**Mean nearest-neighbour distance and surface energy in a set of films that contain tungsten**

For this part of the report we calculated the mean nearest-neighbour distance and surface energy of 10 films that contain tungsten using PET-OMat-S in UPET 0.3.1, and the results are collected in the table.

| crystal | crystal structure | film | mean nearest-neighbour distance (Å) | surface energy (J/m²) |
|---|---|---|---|---|
| K2WCl6(111) | Fm-3m | 17.3 Å | 2.63 | 0.04 |
| W3Si4Ge2(010) | Fmm2 | 20.8 Å | 2.59 | 1.60 |
| WSiGe(010) | Cm | 9.2 Å | 2.57 | 1.71 |
| W2MoSi6(100) | C2/m | 7.8 Å | 2.55 | 2.21 |
| WSi2(100) | I4/mmm | 4.8 Å | 2.56 | 2.54 |
| Ni2WMo2(100) | C2/m | 11.9 Å | 2.56 | 2.74 |
| W2Mo(010) | Fmmm | 9.0 Å | 2.67 | 3.06 |
| TaW2(001) | Fmmm | 20.2 Å | 2.74 | 3.20 |
| TaW5(100) | P2/m | 5.5 Å | 2.58 | 3.51 |
| CoW2B2(100) | Immm | 6.3 Å | 2.04 | 3.95 |

The highest surface energy we found belongs to CoW2B2(100), at 3.95 J/m². The lowest belongs to K2WCl6(111), at 0.04 J/m². We looked for a link between the surface energy and the mean nearest-neighbour distance, but in this table there is no clear one.